### Crystals of space group P6_3/mmc and their calculated maximum atomic spin moment and formation energy

The table below gives the maximum atomic spin moment and formation energy of 10 crystals of space group P6_3/mmc, as calculated with PBEsol in the unnamed code. It should be understood that the mean atomic mass follows from the formula and is not a calculated result.

```
crystal     mean atomic mass (u)  max. spin moment of an atom (μB)  formation energy (eV/atom)
Ba2Mn2Sb2O                 92.01                               3.5                       -0.94
Fe2Pb                     106.30                               2.7                        0.57
ErMg2                      71.96                               2.4                       -0.12
Fe2Ge                      61.44                               2.2                       -0.09
LiVF3                      22.98                               2.2                       -2.51
MgCo2                      47.39                               1.4                        0.00
CeCuSn                    107.46                               0.7                       -0.44
CeNiAs                     91.25                               0.6                       -1.01
TiCo2                      55.24                               0.4                       -0.35
AlNi3                      50.77                               0.2                       -0.43
```

At the upper end of the range in formation energy stands Fe2Pb, with 0.57 eV/atom. At the lower end stands LiVF3, with -2.51 eV/atom. The maximum atomic spin moment and the formation energy do not appear to be related in any systematic way here.